# Density of states near the Fermi level, basal-plane product of resistivity and mean free path and lattice parameter a of crystals of space group P4mm

The table lists the density of states near the Fermi level, basal-plane product of resistivity and mean free path and lattice parameter a of 9 crystals of space group P4mm. All values were calculated with PBE in VASP.

| crystal | DOS within 0.2 eV of the Fermi level (states/eV per atom) | basal-plane product of resistivity and mean free path (×10⁻¹⁶ Ω m²) | a (Å) |
|---|---|---|---|
| MnFe2Ni | 1.26 | 4.82 | 2.4692 |
| CrFe2Ni | 0.87 | 6.63 | 2.4375 |
| TaCoPtRu | 1.04 | 8.86 | 3.2254 |
| CoNiPdPt | 1.18 | 5.61 | 2.6948 |
| MnCo2Ni | 1.40 | 6.18 | 2.4651 |
| Mn2PdPt | 1.17 | 8.75 | 2.8398 |
| TaInCoRu | 0.72 | 15.47 | 3.1619 |
| TiAlCoIr | 0.58 | 20.94 | 2.9963 |
| TiCoCuPt | 0.44 | 18.06 | 3.1141 |

The largest value of the basal-plane product of resistivity and mean free path is 20.94 ×10⁻¹⁶ Ω m², for TiAlCoIr. The smallest is 4.82 ×10⁻¹⁶ Ω m², for MnFe2Ni. The basal-plane product of resistivity and mean free path and the density of states near the Fermi level tend to move in opposite directions. A larger basal-plane product of resistivity and mean free path mostly goes with a lower density of states near the Fermi level. One exception is TaCoPtRu. It has a larger basal-plane product of resistivity and mean free path than CrFe2Ni (8.86 ×10⁻¹⁶ Ω m² against 6.63 ×10⁻¹⁶ Ω m²), but a higher density of states near the Fermi level (1.04 states/eV per atom against 0.87 states/eV per atom).